This table lists the density of states near the Fermi level and work function of 7 films with (11-20) faces. The values were calculated with vdW-DF in SIESTA 5.4.2. The crystal structures had been relaxed with PBE before these calculations.

| crystal | crystal structure | film | DOS within 0.2 eV of the Fermi level (states/eV per atom) | work function (eV) |
|---|---|---|---|---|
| ZrAl(11-20) | WC type | 6.1 Å | 0.673 | 2.8 |
| ZrHfCN(11-20) | R3m | 8.2 Å | 0.276 | 2.9 |
| Ti2CN(11-20) | R-3m | 9.1 Å | 0.463 | 3.4 |
| NbN(11-20) | WC type | 8.9 Å | 0.572 | 3.7 |
| Al2CuAg(11-20) | R3m | 4.3 Å | 0.389 | 4.0 |
| Co2NiSiGe(11-20) | P-6m2 | 3.8 Å | 1.008 | 4.4 |
| MoSiC2(11-20) | P3m1 | 6.2 Å | 0.364 | 4.6 |

The density of states near the Fermi level does not show a clear connection to the work function here.